Densities of crystals of space group C2/m

For 14 crystals of space group C2/m, the table gives the densities. These are calculated values, obtained with r2SCAN in VASP. Note the difference in origin: the mean atomic mass follows from the formula, while the other values were calculated.

\begin{tabular}{lrr}
\hline
crystal & density (g/cm³) & mean atomic mass (u) \\
\hline
H & 0.3 & 1.01 \\
Na & 1.0 & 22.99 \\
Cs & 1.8 & 132.91 \\
C & 2.2 & 12.01 \\
Mg2C3 & 2.6 & 16.93 \\
TiO2 & 4.0 & 26.62 \\
Ti3O5 & 4.3 & 27.95 \\
Al3Cu2 & 4.8 & 41.61 \\
InSe & 5.6 & 96.90 \\
In2Se3 & 5.7 & 93.31 \\
Al7Ru8 & 8.0 & 66.50 \\
Pb & 10.6 & 207.20 \\
Hg & 12.0 & 200.59 \\
Ta2H & 15.8 & 120.97 \\
\hline
\end{tabular}

Of all the crystals in the table, Ta2H has the highest density, 15.8 g/cm³, and H the lowest, 0.3 g/cm³. As a rule of thumb, a higher mean atomic mass goes with a higher density in this table, with some exceptions. One exception: Cs has a higher mean atomic mass than Al3Cu2 (132.91 u against 41.61 u), while its density is lower (1.8 g/cm³ against 4.8 g/cm³). The volume per atom explains the result. For Cs it is 123.7 Å³, for Al3Cu2 only 14.5 Å³, and this difference outweighs the heavier atoms of Cs, so Cs is less dense.